### Minimum direct gaps computed for crystals that contain sulfur

For 12 crystals that contain sulfur, the minimum direct gaps were calculated at the rev-vdW-DF2 level using Quantum ESPRESSO. The results are collected in the following table. Before the calculations, each structure was relaxed using PBE+D3(BJ). The mean atomic mass is not a result of the calculations. It follows directly from the chemical formula.

```
crystal      structure  mean atomic mass (u)  minimum direct gap (eV)
Bi2Sb2Te3S3        R3m                 114.0                    0.418
W2TeS3            Imm2                  98.6                    0.740
WSeS               R3m                  98.3                    1.814
W2SeS3              Pm                  90.5                    1.292
WMoSe2S2           R3m                  83.6                    1.508
WS2           P6_3/mmc                  82.7                    1.829
W3MoS8            Imm2                  75.3                    1.514
HfSnS4           P-3m1                  70.9                    1.545
WMoS4            P-6m2                  68.0                    1.554
Hf2TiS6          P-3m1                  66.4                    0.397
ZrSn4Se2S8        P3m1                  65.4                    0.972
Mo2SeS3           P3m1                  61.2                    1.330
```

Reading down the minimum direct gap column, the largest value is that of WS2, 1.829 eV, and the smallest value is that of Hf2TiS6, 0.397 eV. No clear trend connects the minimum direct gap with the mean atomic mass for these crystals.